The table lists the density of states near the Fermi level and maximum atomic spin moment of 6 crystals of two elements, calculated with revPBE in the unnamed code.

| crystal | structure | DOS within 0.2 eV of the Fermi level (states/eV per atom) | max. spin moment of an atom (μB) |
|---|---|---|---|
| MoO2 | rutile | 0.26 | 1.171 |
| Au7Mo | Im-3m | 0.42 | 2.661 |
| FeAu7 | Im-3m | 0.82 | 3.092 |
| TiSi2 | fluorite | 1.04 | 0.289 |
| FeIr3 | Cu3Au type | 1.15 | 2.908 |
| Mn3Ga | Pm-3n | 1.51 | 0.855 |

For these crystals, knowing the maximum atomic spin moment says little about the density of states near the Fermi level. The density of states near the Fermi level ranges from 0.26 states/eV per atom for MoO2 to 1.51 states/eV per atom for Mn3Ga.